Electron–phonon coupling constant and c-axis phonon-limited resistivity at 300 K for crystals that contain nickel

For 14 crystals that contain nickel I ran PBEsol calculations in the unnamed code. The table gives the resulting electron–phonon coupling constant and c-axis phonon-limited resistivity at 300 K.

| crystal | structure | electron–phonon coupling λ | c-axis phonon-limited resistivity at 300 K (μΩ cm) |
|---|---|---|---|
| Hf2Ni | I4/mcm | 0.59 | 100.0 |
| Zr3Al3NiCu2 | P-62m | 0.40 | 38.0 |
| NiAuSnSb | P3m1 | 0.35 | 19.0 |
| NiAuPdSn | P3m1 | 0.33 | 20.6 |
| CaNi2Si2 | I4/mmm | 0.32 | 11.7 |
| NiSb | NiAs type | 0.29 | 10.5 |
| In4NiPd | P4/mmm | 0.29 | 6.7 |
| NiCuSn2 | P-3m1 | 0.28 | 10.1 |
| AlNi | P4/mmm | 0.27 | 5.5 |
| In4NiCu | P4/mmm | 0.26 | 5.5 |
| Al3NiCu2 | P-3m1 | 0.26 | 7.6 |
| AlNiCu | P3m1 | 0.22 | 6.2 |
| Al3CoNiRu | P3m1 | 0.16 | 8.2 |
| Ni3Sn | P6_3/mmc | 0.15 | 6.5 |

Crystals with a higher c-axis phonon-limited resistivity at 300 K mostly have a larger electron–phonon coupling constant too. Compare Al3CoNiRu and AlNi. The c-axis phonon-limited resistivity at 300 K of Al3CoNiRu is higher (8.2 μΩ cm against 5.5 μΩ cm), but its electron–phonon coupling constant, 0.16, is smaller than that of AlNi, 0.27.

Calculations of this kind do not show whether all of these crystals can be made. Some exist only on paper.